### Calculated surface energy and mean nearest-neighbour distance in films with (11-20) faces

Calculations with Stillinger-Weber in LAMMPS gave surface energy and mean nearest-neighbour distance for 10 films with (11-20) faces. The table collects the results.

| crystal | crystal structure | film | surface energy (J/m²) | mean nearest-neighbour distance (Å) |
|---|---|---|---|---|
| Cd3HgTe3Se(11-20) | R3m | 11.3 Å | 0.562 | 2.7335 |
| ZnHgTeSe(11-20) | R3m | 8.6 Å | 0.627 | 2.5503 |
| Zn3Te2Se(11-20) | P3m1 | 8.5 Å | 0.750 | 2.5486 |
| Cd2HgSeS2(11-20) | P3m1 | 8.5 Å | 0.779 | 2.5427 |
| ZnCdSe2(11-20) | P3m1 | 6.2 Å | 0.835 | 2.4934 |
| Cd2SeS(11-20) | P3m1 | 8.6 Å | 0.837 | 2.5488 |
| ZnCd3Se2S2(11-20) | R3m | 10.3 Å | 0.838 | 2.4851 |
| Cd4HgS5(11-20) | R3m | 8.3 Å | 0.867 | 2.5276 |
| Zn4CdSe5(11-20) | R3m | 8.2 Å | 0.891 | 2.4673 |
| ZnS(11-20) | wurtzite | 5.7 Å | 1.191 | 2.3391 |

The mean nearest-neighbour distance is largest for Cd3HgTe3Se(11-20) (2.7335 Å). It is smallest for ZnS(11-20) (2.3391 Å). Where the surface energy is higher, the mean nearest-neighbour distance is usually smaller. Compare Cd2SeS(11-20) with Cd2HgSeS2(11-20). The surface energy of Cd2SeS(11-20) is higher: 0.837 J/m² against 0.779 J/m². The mean nearest-neighbour distance of Cd2SeS(11-20) is larger: 2.5488 Å against 2.5427 Å.